Listed below are 9 films with (11-20) faces together with their maximum atomic spin moment and work function, as calculated with PBEsol in Quantum ESPRESSO.

```
crystal,crystal structure,film,max. spin moment of an atom (μB),work function (eV)
Ni2Au5Pd3(11-20),–,"7 Å, Ni at the surface",0.9,5.0
FeSe(11-20),NiAs type,3.7 Å,1.1,4.6
NiCu(11-20),R-3m,3.7 Å,0.6,4.6
VSe(11-20),–,"7 Å, Se at the surface",1.8,4.4
CrSe(11-20),NiAs type,7.4 Å,3.1,4.3
CoAg(11-20),R-3m,8.0 Å,1.9,4.3
AlCo(11-20),R-3m,6.7 Å,1.1,4.2
VC(11-20),WC type,5.6 Å,0.1,3.7
TiAlO3(11-20),R3c,5.0 Å,0.7,3.7
```

- In this set, no crystal exceeds CrSe(11-20) in maximum atomic spin moment (3.1 μB), and none falls below VC(11-20) (0.1 μB).
- Knowing the work function of a crystal here tells us little about its maximum atomic spin moment, since the two do not appear to be related in any clear way.
- If we separate out the 3 crystals that contain selenium, their mean maximum atomic spin moment comes to 2.0 μB, while the rest average 0.9 μB.